### Crystals that contain tellurium compared by densities of states near the Fermi level

Collected here are 11 crystals that contain tellurium together with their densities of states near the Fermi level, as calculated in VASP with rSCAN. Before these calculations, the structures were relaxed with PBEsol, which is not the method used for the values themselves. The column with the mean atomic mass comes from the formula of each crystal, not from the calculations.

| crystal | structure | DOS within 0.2 eV of the Fermi level (states/eV per atom) | mean atomic mass (u) |
|---|---|---|---|
| NbTeO | Pmn2_1 | 0.615 | 78.8 |
| Co3Ge2Te2 | R-3m | 0.571 | 82.5 |
| Ni3Te2 | P2_1/m | 0.759 | 86.3 |
| Pd3TeSe5 | P31m | 0.380 | 93.5 |
| ZnCoTe2 | P-3m1 | 0.716 | 94.9 |
| Cd2TeSe | R-3m | 0.225 | 107.8 |
| Li2WSnTe6 | R3 | 0.436 | 108.2 |
| Cd2Pb2TeSe2S | P4/mmm | 0.148 | 119.6 |
| Pt3TeSe5 | P31m | 0.241 | 123.1 |
| CdHg2TeSe2 | Imm2 | 0.416 | 133.2 |
| HgPbTeS | P3m1 | 0.038 | 141.9 |

The mean atomic mass and the density of states near the Fermi level largely run against each other: a higher mean atomic mass usually comes with a lower density of states near the Fermi level. CdHg2TeSe2 and Cd2TeSe provide a counterexample. The mean atomic mass of CdHg2TeSe2 is higher (133.2 u against 107.8 u), but the density of states near the Fermi level of CdHg2TeSe2 is higher (0.416 states/eV per atom against 0.225 states/eV per atom). These results say nothing about whether every crystal listed can be synthesised, and some are known only as computed structures.